Calculated mean nearest-neighbour distance, Poisson's ratio and elastic constant C13 for crystals of space group P-6m2

What you see in the table are the mean nearest-neighbour distance, Poisson's ratio and elastic constant C13 of 10 crystals of space group P-6m2, calculated with MACE-MPA-0 using MACE 0.3.16.

| crystal | mean nearest-neighbour distance (Å) | Poisson's ratio | C13 (GPa) |
|---|---|---|---|
| TiAl6Co | 2.4979 | 0.312 | 58 |
| Cu3Ru | 2.5709 | 0.337 | 98 |
| NbCrC2 | 2.1183 | 0.336 | 234 |
| Na2SrSnO4 | 2.1911 | 0.374 | 27 |
| CuRu5 | 2.6449 | 0.276 | 161 |
| TaVB2 | 2.1579 | 0.383 | 70 |
| ScAlBi2O6 | 2.0608 | 0.351 | 107 |
| Sc2GaInS6 | 2.5099 | 0.378 | 58 |
| Ta3Mn3Sn2 | 2.8108 | 0.357 | 61 |
| TiWSi2 | 2.6058 | 0.372 | 147 |

The mean nearest-neighbour distance spans from 2.0608 Å for ScAlBi2O6 up to 2.8108 Å for Ta3Mn3Sn2. In this table there is no clear connection between the Poisson's ratio and the mean nearest-neighbour distance.